### Crystals of space group Cm and their calculated density and effective hole mass

We collect here the density and effective hole mass of 6 crystals of space group Cm. Each value was computed with r2SCAN using the unnamed code.

```
crystal       density (g/cm³)  hole mass (mₑ)
Ga6Sb4AsP               5.346            0.08
Ga2In4As3P3             5.051            0.12
Mg2PbTe2Se              4.765            0.77
Ga5InP6                 4.258            0.22
Ca3NbVO8                3.608            2.54
Cs4GeSnICl11            3.480            1.38
```

At 2.54 mₑ, the effective hole mass of Ca3NbVO8 is the largest in the set. At 0.08 mₑ, that of Ga6Sb4AsP is the smallest. In most cases, a higher density goes with a smaller effective hole mass. The trend does not hold for Mg2PbTe2Se relative to Ga5InP6. The density is higher for Mg2PbTe2Se (4.765 g/cm³) than for Ga5InP6 (4.258 g/cm³). The effective hole mass of Mg2PbTe2Se (0.77 mₑ) is nonetheless larger than that of Ga5InP6 (0.22 mₑ). Averaged over the 3 crystals that contain gallium, the effective hole mass is 0.14 mₑ. For the rest of the table the mean is 1.56 mₑ.